This table gives calculated values of the electron mean free path at 300 K and volume per atom for 7 crystals of the CsCl type, obtained with PBEsol in the unnamed code.

| crystal | electron mean free path at 300 K (nm) | volume per atom (Å³) |
|---|---|---|
| YCu | 6.71 | 20.1 |
| BaZn | 5.58 | 31.8 |
| MgAg | 25.43 | 17.7 |
| MgAu | 16.54 | 17.3 |
| SrCd | 7.95 | 31.4 |
| BaLi | 3.58 | 40.9 |
| ZnCu | 16.58 | 12.3 |

- No crystal in the table exceeds the volume per atom of BaLi, which is 40.9 Å³, and none falls below that of ZnCu, which is 12.3 Å³.
- In most of the table, where the electron mean free path at 300 K is longer, the volume per atom is smaller.
- MgAg and MgAu run against this tendency. Although the electron mean free path at 300 K of MgAg is longer, 25.43 nm as against 16.54 nm, its volume per atom (17.7 Å³) is larger than that of MgAu (17.3 Å³).